## Results for point defects in crystals that contain antimony: distance to the site's neighbours and change in volume per atom

The table lists the distance to the site's neighbours and change in volume per atom of 13 point defects in crystals that contain antimony, calculated with PBEsol in the unnamed code.

```
crystal,crystal structure,defect,mean distance to neighbours (Å),change in volume (%)
NaFe4Sb12,Im-3,25% Ni,2.560,-0.334
Ga7Sb4As3,Cm,7.14% Ge,2.574,0.998
ZnSnSb2,I-42d,"Te-doped, cell of 32 atoms",2.820,0.800
Ga2SbAs,R3m,"Se-doped, cell of 32 atoms",2.575,-0.287
DyNiSb,half-Heusler,25% Hf,2.568,-2.369
Al2Ga4SbAs5,Pm,"Ge-doped, cell of 48 atoms",2.430,-1.019
AlGaIn2Sb4,P3m1,"Pb-doped, −2.4% biaxial strain in the (0001) plane, cell of 32 atoms",2.896,0.828
Al6InSb7,R3m,3.57% Si,2.469,-0.916
AlIn3B2Sb6,C222,"Ge-doped, cell of 24 atoms",2.135,-2.113
Al2Ga3InSb6,P31m,"Cd-doped, cell of 36 atoms",2.758,0.396
InSb,wurtzite,4.17% Cd,2.782,-0.345
CuSn2Sb3,Cc,"In-doped, cell of 36 atoms",2.824,-0.314
AlGa2SbAs2,P3m1,25% Zn,2.566,-1.226
```

With 2.896 Å, the distance to the site's neighbours of Pb-doped AlGaIn2Sb4 is the largest in the table. The distance to the site's neighbours of Ge-doped AlIn3B2Sb6, 2.135 Å, is the smallest. On the whole, the distance to the site's neighbours and the change in volume per atom rise together: where the distance to the site's neighbours is larger, the change in volume per atom is mostly larger too. Compare In-doped CuSn2Sb3 with Ga7Sb4As3 with 7.14% Ge: the distance to the site's neighbours is larger for In-doped CuSn2Sb3 (2.824 Å) than for Ga7Sb4As3 with 7.14% Ge (2.574 Å), while the change in volume per atom of In-doped CuSn2Sb3 (−0.314 %) is smaller than that of Ga7Sb4As3 with 7.14% Ge (0.998 %). This is an exception to the tendency. The comparison of DyNiSb with 25% Hf with Ge-doped Al2Ga4SbAs5 shows the same kind of departure. Although DyNiSb with 25% Hf has a larger distance to the site's neighbours than Ge-doped Al2Ga4SbAs5 (2.568 Å versus 2.430 Å), its change in volume per atom is smaller, −2.369 % as opposed to −1.019 %. The distance to the site's neighbours of NaFe4Sb12 with 25% Ni (2.560 Å) is close to that of DyNiSb with 25% Hf (2.568 Å). Their change in volume per atom, however, differs clearly, at −0.334 % against −2.369 %.